**Computed mean nearest-neighbour distance and basal-plane product of resistivity and mean free path of crystals of space group P-6m2**

This log entry collects the mean nearest-neighbour distance and basal-plane product of resistivity and mean free path of 21 crystals of space group P-6m2, calculated at the PBE level in VASP 6.6.1. For reference, the mean atomic mass is read off the formula rather than calculated.

| crystal | mean nearest-neighbour distance (Å) | mean atomic mass (u) | basal-plane product of resistivity and mean free path (×10⁻¹⁶ Ω m²) |
|---|---|---|---|
| Ni2CuMo | 2.557 | 69 | 6.878 |
| NiIrRu2 | 2.602 | 113 | 5.529 |
| TiCo2Ag | 2.545 | 68 | 8.133 |
| FeNi3 | 2.498 | 58 | 5.688 |
| AlCo2Ni | 2.478 | 51 | 8.445 |
| Ni2CuRu | 2.545 | 71 | 6.410 |
| TiAl2Ag | 2.811 | 52 | 13.049 |
| TaInSe2 | 2.721 | 113 | 19.474 |
| Al2NiAg | 2.553 | 55 | 10.519 |
| Al3Ag | 2.843 | 47 | 8.066 |
| InCu2Sb | 2.629 | 91 | 9.889 |
| ZrWGe2 | 2.592 | 105 | 10.303 |
| TaInS2 | 2.585 | 90 | 18.146 |
| Co2NiCu | 2.477 | 60 | 6.280 |
| InNi2Sb | 2.564 | 88 | 7.418 |
| CdAg | 2.956 | 110 | 10.581 |
| ZrWSi2 | 2.471 | 83 | 10.032 |
| TaInO2 | 2.210 | 82 | 10.988 |
| ZrTiN2 | 2.199 | 42 | 23.267 |
| CoNi2Pd | 2.490 | 71 | 5.301 |
| Co2NiPd | 2.505 | 71 | 5.928 |

Range of basal-plane product of resistivity and mean free path: from 5.301 ×10⁻¹⁶ Ω m² for CoNi2Pd up to 23.267 ×10⁻¹⁶ Ω m² for ZrTiN2. Across these crystals, basal-plane product of resistivity and mean free path and mean nearest-neighbour distance do not follow each other in any evident way. The series TaInO2 10.988 ×10⁻¹⁶ Ω m², TaInS2 18.146 ×10⁻¹⁶ Ω m², TaInSe2 19.474 ×10⁻¹⁶ Ω m² changes one element down a group, and the basal-plane product of resistivity and mean free path increases at each step.